Let's start with the table. It holds the distance to the site's neighbours and change in volume per atom of 9 point defects in crystals that contain germanium, all computed with PBEsol in GPAW.

| crystal | crystal structure | defect | mean distance to neighbours (Å) | change in volume (%) |
|---|---|---|---|---|
| GePb | P3m1 | Sb-doped, cell of 24 atoms | 3.5230 | -0.832 |
| SiGe2Sn | P3m1 | 5.56% P | 2.5084 | -0.243 |
| MoGe2 | I4/mmm | W-doped, +1% biaxial strain in the (001) plane, cell of 27 atoms | 2.7141 | 0.027 |
| GeSn | P3m1 | 6.25% In, +1% biaxial strain in the (0001) plane | 2.7150 | 0.327 |
| SiGe | Cm | Ga-doped, cell of 32 atoms | 2.4312 | 0.499 |
| Si7Ge3 | Imm2 | 14.3% As | 2.4613 | 1.264 |
| SiGeSn | P3m1 | Bi-doped, cell of 24 atoms | 2.8088 | 3.066 |
| GeSnTeSe | R3m | 25% I | 3.0853 | 3.847 |
| Ti3NbSi2Ge2 | Pmmm | 25% Sb | 2.8929 | 4.205 |

The change in volume per atom spans from -0.832 % for Sb-doped GePb up to 4.205 % for Ti3NbSi2Ge2 with 25% Sb. Knowing the change in volume per atom of a crystal here doesn't let you guess its distance to the site's neighbours. There is no clear pattern between them.